The band gap and effective electron mass of crystals that contain sulfur from calculation

I ran GLLB-SC calculations in GPAW for 14 crystals that contain sulfur, and the table gives their band gap and effective electron mass. Before these calculations, I relaxed the crystal structures with PBE. The mean atomic mass in the table is not a result of the calculations. It follows from the formula of each crystal.

| crystal | structure | band gap (eV) | mean atomic mass (u) | electron mass (mₑ) |
|---|---|---|---|---|
| Cd3HgSe2S2 | Pm | 1.0 | 94.99 | 0.09 |
| Zn4TeSe2S | Aem2 | 2.0 | 72.39 | 0.13 |
| KYS2 | R-3m | 4.6 | 48.03 | 0.63 |
| Mg4Cd2Te3Se2S | Cm | 2.4 | 74.57 | 0.25 |
| Li2CuTeS3I | Cm | 2.2 | 53.51 | 0.40 |
| Na2ZnS2 | P2_1/c | 4.5 | 35.10 | 0.33 |
| Zn4TeS3 | Cm | 1.6 | 60.66 | 0.18 |
| ZnS | wurtzite | 3.6 | 48.72 | 0.20 |
| Zn6Te4SeS | C222 | 1.7 | 84.48 | 0.11 |
| Mg3Zn2Be3S8 | C2/m | 2.5 | 30.45 | 0.75 |
| Cd5Te2Se2S | Cm | 1.1 | 100.73 | 0.09 |
| Cd2PbSe2S | Imm2 | 2.7 | 103.67 | 0.42 |
| Cd3PbSe2S2 | Pm | 1.6 | 95.81 | 0.21 |
| Ge3SeS5 | C2 | 3.7 | 50.80 | 0.47 |

Where the effective electron mass is larger, the band gap is mostly larger too. The tendency does not hold for Li2CuTeS3I and ZnS. With 0.40 mₑ against 0.20 mₑ, Li2CuTeS3I has the larger effective electron mass, but its band gap, 2.2 eV, is smaller than that of ZnS, 3.6 eV. Averaged over the 6 crystals that contain tellurium, the effective electron mass is 0.19 mₑ. For the rest it is 0.39 mₑ.